### Crystals of space group P4/mmm, with calculated density, elastic constant C13 and elastic constant C33

For 14 crystals of space group P4/mmm, the density, elastic constant C13 and elastic constant C33 were calculated with SevenNet-0 in SevenNet and collected in the table below.

```
crystal     density (g/cm³)  C13 (GPa)  C33 (GPa)
Cs2HgPbBr6              4.8       13.0       41.0
BaCaCd2O4               5.9       15.3      118.8
SrEuSe2                 5.4       18.0       92.9
NdY2ClO4                4.9       21.2       91.9
SnPbSO2                 7.4       33.4      155.2
CrMoO6                  3.8       39.1      358.3
LiErAg2                 7.7       52.2       79.0
LaTiSeO2                6.0       63.7      193.2
Sr2CoNiO5               5.4       73.6      201.4
Ba2HfTiO6               7.1       97.0      294.6
HfTiN2                  9.8      122.5      584.8
Pt8Bi2Te               16.9      129.5      173.8
V4CoRu                  6.7      133.8      186.2
HfNbCr2Mo4              9.9      151.1      210.5
```

The table showed a tendency for crystals of higher density to have a higher elastic constant C13. An exception was BaCaCd2O4: its density of 5.9 g/cm³ was higher than the 3.8 g/cm³ of CrMoO6, yet its elastic constant C13, 15.3 GPa, was lower than that of CrMoO6, 39.1 GPa. Another exception was found for SnPbSO2 and Sr2CoNiO5. Although SnPbSO2 had the higher density, at 7.4 g/cm³ compared with 5.4 g/cm³ for Sr2CoNiO5, its elastic constant C13 (33.4 GPa) was lower than that of Sr2CoNiO5 (73.6 GPa). A mean elastic constant C13 of 123.5 GPa was found for the 3 crystals that contain hafnium, compared with 53.9 GPa for the remainder. The highest elastic constant C13 was calculated for HfNbCr2Mo4, at 151.1 GPa, and the lowest elastic constant C13 for Cs2HgPbBr6, at 13.0 GPa.